# Minimum direct gaps of crystals that contain sulfur

This table holds calculated values of the minimum direct gaps for 13 crystals that contain sulfur. The calculations were done in VASP at the SCAN level. The crystal structures were not relaxed with the same method. That step had already been done with PBEsol. The mean atomic mass follows from the formula and does not depend on the calculations.

| crystal | structure | minimum direct gap (eV) | mean atomic mass (u) |
|---|---|---|---|
| Pb5SeS4 | I-4m2 | 0.745 | 124.3 |
| GePb2Se2S | Immm | 0.156 | 112.8 |
| Zn3Hg2SeS4 | Imm2 | 0.839 | 80.5 |
| Fe2SbAsS2 | P-1 | 0.837 | 62.1 |
| ZnCd4SeS4 | Cm | 1.458 | 72.2 |
| Na2SO4 | Fddd | 5.778 | 20.3 |
| Na2Zn2S3 | P2_1/c | 2.675 | 39.0 |
| HgS | P3_221 | 1.291 | 116.3 |
| SnPb6S7 | R-3 | 0.308 | 113.3 |
| Bi2SO2 | I4/mmm | 1.819 | 96.4 |
| Ca5S4O | I4/mmm | 2.609 | 34.5 |
| CaSO4 | Cmcm | 7.293 | 22.7 |
| Sr2TeS | R-3m | 2.585 | 83.7 |

There is a general tendency for the mean atomic mass to be lower in crystals whose minimum direct gap is larger. An exception appears with Bi2SO2 and Fe2SbAsS2. The mean atomic mass of Bi2SO2 is higher (96.4 u, against 62.1 u for Fe2SbAsS2), even though Bi2SO2 has the larger minimum direct gap (1.819 eV, against 0.837 eV). The minimum direct gap of Ca5S4O (2.609 eV) is close to that of Sr2TeS (2.585 eV). Their mean atomic mass, however, is quite different, 34.5 u for Ca5S4O and 83.7 u for Sr2TeS.